This table gives calculated values of the maximum zone-centre phonon frequency without LO shift, volume per atom and density for 7 crystals of space group P-6m2 that contain vanadium, with every calculation done in MACE 0.3.16 at the MACE-MPA-0 level.

\begin{tabular}{lrrr}
\hline
crystal & max. phonon at Γ, no LO shift (cm⁻¹) & volume per atom (Å³) & density (g/cm³) \\
\hline
TaV2MoP4 & 305.71 & 14.2 & 7.37 \\
TaV3C4 & 637.62 & 11.4 & 6.93 \\
VMoP2 & 393.93 & 13.8 & 6.27 \\
VMnC2 & 509.50 & 8.7 & 6.22 \\
TaVSi2 & 469.12 & 19.9 & 6.00 \\
Ti7V & 171.62 & 16.8 & 4.76 \\
BaCaV2O6 & 670.56 & 13.6 & 4.58 \\
\hline
\end{tabular}

The density does not follow the maximum zone-centre phonon frequency without LO shift in any obvious pattern across this set of crystals. A mean density of 6.77 g/cm³ is found for the 3 crystals that contain tantalum, against 5.46 g/cm³ for all the others.